**Crystals of space group I4/mmm that contain silver: calculated minimum optical phonon frequency and density**

The table lists the minimum optical phonon frequency and density of 15 crystals of space group I4/mmm that contain silver. We calculate all values with PET-MAD-S 1.6 in UPET.

```
crystal     min. optical phonon at Γ (cm⁻¹)  density (g/cm³)
Hf2Ag                                   113             12.6
Cu2AgPt                                 108             12.8
Ag3Pt                                   106             12.9
Cu2AgAu                                  92             12.4
Zr3Ag                                    88              7.5
HfAgGe                                   67             11.1
CuAgSn                                   62              8.7
K2AgF4                                   53              3.6
Rb2AgPdF6                                50              5.1
Li4AgCl5                                 43              2.8
Li4AgBr5                                 36              4.1
CsAgO                                    33              5.2
V4Ag5                                   -29              8.7
ScAg3Cl4F2                              -49              3.2
Li2AgF3                                -200              4.2
```

A higher density mostly goes with a higher minimum optical phonon frequency in this set. V4Ag5 and K2AgF4 illustrate a departure: the density is 8.7 g/cm³ for V4Ag5 and 3.6 g/cm³ for K2AgF4, but the minimum optical phonon frequency of V4Ag5 (-29 cm⁻¹) is lower than that of K2AgF4 (53 cm⁻¹). We find a further counterexample in Li2AgF3 and Li4AgCl5. With 4.2 g/cm³, Li2AgF3 has the higher density, while Li4AgCl5 reaches 2.8 g/cm³. The minimum optical phonon frequency of Li2AgF3, however, is lower, at -200 cm⁻¹ compared with 43 cm⁻¹ for Li4AgCl5. Of all entries, Ag3Pt shows the highest density, at 12.9 g/cm³, while Li4AgCl5 shows the lowest density, at 2.8 g/cm³. For the 4 entries that contain fluorine, the average density comes to 4.0 g/cm³, while the remaining entries average 9.0 g/cm³. We list imaginary phonon frequencies as negative numbers. Any negative entry therefore indicates that the structure is unstable in the form given.